## Calculated distance to the site's neighbours and change in volume per atom for point defects in crystals that contain tin

I ran GFN1-xTB calculations in tblite for 10 point defects in crystals that contain tin, and the table gives their distance to the site's neighbours and change in volume per atom.

```
crystal    crystal structure                      defect  mean distance to neighbours (Å)  change in volume (%)
Si4Ge9Sn3               P3m1                     8.33% B                             2.21                −2.474
Si4Ge7Sn                P3m1  Sb-doped, cell of 36 atoms                             2.67                 1.036
SiSn                   I-4m2                     16.7% B                             2.09               −12.639
Si3GeSn2                P3m1                    12.5% Bi                             2.71                 0.790
GeSn                    Imm2  As-doped, cell of 30 atoms                             2.61                −0.024
Si4Ge7Sn3                R3m                     4.76% C                             2.14                −3.433
Si4GeSnC4               P3m1   N-doped, cell of 30 atoms                             2.01                −0.418
SiGe6Sn5                P3m1                      20% Sb                             2.65                 0.862
Ge7Sn3                    Cm                    11.1% Sb                             2.72                 0.111
Si3Sn                  P-4m2                      10% In                             2.68                −0.343
```

The change in volume per atom is largest for Sb-doped Si4Ge7Sn (1.036 %) and smallest for SiSn with 16.7% B (−12.639 %). The change in volume per atom and the distance to the site's neighbours tend to move together in this set: crystals with a larger change in volume per atom usually have a larger distance to the site's neighbours. An exception to this is Sb-doped Si4Ge7Sn. Its change in volume per atom (1.036 %) is larger than that of Ge7Sn3 with 11.1% Sb (0.111 %), yet its distance to the site's neighbours (2.67 Å) is smaller than the 2.72 Å of Ge7Sn3 with 11.1% Sb.